Below you'll find 14 films that contain nickel with their mean nearest-neighbour distance and surface energy. These are calculated values. The method was EAM, run in LAMMPS 22 Jul 2025.

| crystal | crystal structure | film | mean nearest-neighbour distance (Å) | surface energy (J/m²) |
|---|---|---|---|---|
| Al2NiAg(010) | C2/m | 8.5 Å | 2.648 | 1.27 |
| ZrNi(001) | Cmcm | 6.0 Å | 2.638 | 2.03 |
| NiPt(110) | P4/mmm | 7.7 Å | 2.562 | 2.48 |
| Co3Ni2Pt(001) | I4_1/amd | 5.3 Å | 2.536 | 2.05 |
| NiCu6(100) | C2/m | 12.6 Å | 2.520 | 2.22 |
| Ni2Cu7(10-10) | P-31m | 11.2 Å | 2.511 | 2.43 |
| Ta2Ni3(100) | P4/nmm | 7.8 Å | 2.509 | 2.18 |
| Co3NiCu(010) | Imm2 | 7.1 Å | 2.487 | 1.93 |
| AlNi(11-20) | P3m1 | 4.1 Å | 2.483 | 1.70 |
| Fe5Ni2(100) | C2/m | 8.2 Å | 2.467 | 1.70 |
| NiCu4(10-11) | R-3m | 6.5 Å | 2.466 | 2.35 |
| Ni2Pt(10-11) | P-3m1 | 4.3 Å | 2.465 | 2.41 |
| Co2NiPd(11-20) | R-3m | 3.8 Å | 2.461 | 2.01 |
| Al3CoNi2(10-10) | P-3m1 | 3.5 Å | 2.442 | 2.79 |

The mean nearest-neighbour distance of Al2NiAg(010) is the largest here, 2.648 Å. The mean nearest-neighbour distance of Al3CoNi2(10-10) is the smallest, 2.442 Å. Knowing the surface energy of a crystal here tells you little about its mean nearest-neighbour distance.